## Reading a table of density, isotopically pure lattice thermal conductivity at 300 K and volume per atom for crystals of three elements

Here we look at 7 crystals of three elements. For each one, the density, isotopically pure lattice thermal conductivity at 300 K and volume per atom were computed with PET-OMAD-S+D3(BJ), using UPET, and the results are collected in the table.

<table>
<tr><th>crystal</th><th>structure</th><th>density (g/cm³)</th><th>lattice thermal conductivity at 300 K, single isotopes (W/(m K))</th><th>volume per atom (Å³)</th></tr>
<tr><td>MgGeP2</td><td>I-42d</td><td>3.09</td><td>13</td><td>21.320</td></tr>
<tr><td>Al2SbP</td><td>P-4m2</td><td>3.62</td><td>32</td><td>23.732</td></tr>
<tr><td>Al3InAs4</td><td>Pmm2</td><td>4.40</td><td>16</td><td>23.383</td></tr>
<tr><td>Ga8SbP7</td><td>F-43m</td><td>4.55</td><td>30</td><td>20.447</td></tr>
<tr><td>Al3InSb4</td><td>Pmm2</td><td>4.83</td><td>12</td><td>29.358</td></tr>
<tr><td>ZnCd2Te3</td><td>I-4m2</td><td>6.03</td><td>4</td><td>30.871</td></tr>
<tr><td>ScInN2</td><td>I4_1/amd</td><td>6.72</td><td>11</td><td>11.606</td></tr>
</table>

Knowing the volume per atom of a crystal in this table tells you little about its isotopically pure lattice thermal conductivity at 300 K. Of all the crystals listed, ZnCd2Te3 has the largest volume per atom and ScInN2 the smallest volume per atom, with 30.871 Å³ and 11.606 Å³. A close match in volume per atom does not mean a close match in isotopically pure lattice thermal conductivity at 300 K. With 23.732 Å³ and 23.383 Å³, Al2SbP and Al3InAs4 are nearly equal in volume per atom, yet their isotopically pure lattice thermal conductivity at 300 K is 32 W/(m K) and 16 W/(m K).